For 7 crystals that contain manganese we have calculated the maximum atomic spin moment and density of states near the Fermi level with PBEsol, using VASP, and the results are collected in the following table. The crystal structures had been relaxed beforehand with another method, PBE. Unlike the other columns, the mean atomic mass is not calculated but follows from the formula alone.

```
crystal             mean atomic mass (u)  max. spin moment of an atom (μB)  DOS within 0.2 eV of the Fermi level (states/eV per atom)
Mn2GaAg4Si (R-3m)                  79.90                              3.87                                                        0.3
MnP (Pnma)                         42.96                              1.46                                                        0.5
MnCoP (P-62m)                      48.28                              2.75                                                        0.6
Mn2AlAs (P2_1)                     52.95                              2.17                                                        0.6
Mn2AlP (P2_1)                      41.96                              1.28                                                        0.6
MnTl2CoBr6 (P-3m1)                100.21                              4.31                                                        0.7
MnNi4Ag3 (I4/mmm)                  76.67                              3.65                                                        1.0
```

The maximum atomic spin moment spans a range from 1.28 μB for Mn2AlP up to 4.31 μB for MnTl2CoBr6. A higher mean atomic mass mostly goes together with a larger maximum atomic spin moment in this table, although some crystals depart from this. Mn2AlAs is an exception: its mean atomic mass is higher than that of MnCoP (52.95 u against 48.28 u), yet its maximum atomic spin moment is smaller, 2.17 μB against 2.75 μB. Averaged over the 3 crystals that contain phosphorus, the maximum atomic spin moment comes to 1.83 μB, compared with 3.50 μB for the rest.